**Data set: elastic constant C33, elastic constant C11, elastic constant C13 and density of crystals of space group P-6m2 that contain tin**

UPET 0.3.1 was used with PET-OMat-S to calculate the elastic constant C33, elastic constant C11, elastic constant C13 and density of the 12 crystals of space group P-6m2 that contain tin tabulated below.

<table>
<tr><th>crystal</th><th>C33 (GPa)</th><th>C11 (GPa)</th><th>C13 (GPa)</th><th>density (g/cm³)</th></tr>
<tr><td>Cu3Au3Sn2</td><td>141</td><td>55.6</td><td>88.4</td><td>12.10</td></tr>
<tr><td>NiCu2Sn</td><td>145</td><td>96.7</td><td>87.9</td><td>7.86</td></tr>
<tr><td>AgPd2Sn</td><td>142</td><td>99.1</td><td>80.6</td><td>9.13</td></tr>
<tr><td>Cr3Fe3Sn2</td><td>254</td><td>183.4</td><td>66.9</td><td>8.29</td></tr>
<tr><td>LaCeRu2Sn2</td><td>59</td><td>79.1</td><td>66.1</td><td>8.60</td></tr>
<tr><td>AgAu2Sn</td><td>137</td><td>73.2</td><td>65.5</td><td>11.46</td></tr>
<tr><td>Mn6InSn</td><td>259</td><td>163.5</td><td>63.1</td><td>8.30</td></tr>
<tr><td>CuAuSn2</td><td>130</td><td>95.1</td><td>51.1</td><td>9.57</td></tr>
<tr><td>Al2AgSn2Sb</td><td>48</td><td>72.2</td><td>50.0</td><td>6.22</td></tr>
<tr><td>AgAuSn2</td><td>106</td><td>72.6</td><td>45.6</td><td>9.38</td></tr>
<tr><td>AgSn3</td><td>72</td><td>71.3</td><td>37.8</td><td>7.61</td></tr>
<tr><td>KSnAsCl2</td><td>43</td><td>23.7</td><td>8.5</td><td>3.00</td></tr>
</table>

On the whole, elastic constant C33 and elastic constant C13 rise together: where the elastic constant C33 is higher, the elastic constant C13 tends to be higher as well. Mn6InSn and Cu3Au3Sn2 go against this tendency. The elastic constant C33 of Mn6InSn is higher (259 GPa compared with 141 GPa), but its elastic constant C13, at 63.1 GPa, is lower than the 88.4 GPa of Cu3Au3Sn2. Likewise, CuAuSn2 has a higher elastic constant C33 than LaCeRu2Sn2 (130 GPa versus 59 GPa), whilst its elastic constant C13 is lower (51.1 GPa versus 66.1 GPa). Whether each of these crystals can be made is not shown by the calculations, and some of them exist only on paper.